**Computed mean nearest-neighbour distance and interlayer binding energy of sheets that contain bismuth**

We compute the mean nearest-neighbour distance and interlayer binding energy of 7 sheets that contain bismuth with PET-MAD-S 1.6+D3(BJ), using UPET, and collect the results in the table.

```
crystal                       form  mean nearest-neighbour distance (Å)  binding energy of the two layers (J/m²)
BiSbTeSe2  turned 180°, Se over Sb                                 2.89                                    0.336
Bi2Te2Se      parallel, Te over Se                                 3.05                                    0.332
Bi2Te2S        parallel, Te over S                                 3.01                                    0.327
Bi2S3       turned 180°, S over Bi                                 2.77                                    0.322
BiSbTe2Se     parallel, Te over Te                                 3.01                                    0.191
BiSbTe3    turned 180°, Te over Te                                 3.05                                    0.178
BiSbS3       turned 180°, S over S                                 2.73                                    0.169
```

We find no clear link between the mean nearest-neighbour distance and the interlayer binding energy in this set. The interlayer binding energy reaches its maximum for BiSbTeSe2 (0.336 J/m²) and its minimum for BiSbS3 (0.169 J/m²). The 4 crystals that contain antimony have a mean interlayer binding energy of 0.218 J/m², the others one of 0.327 J/m².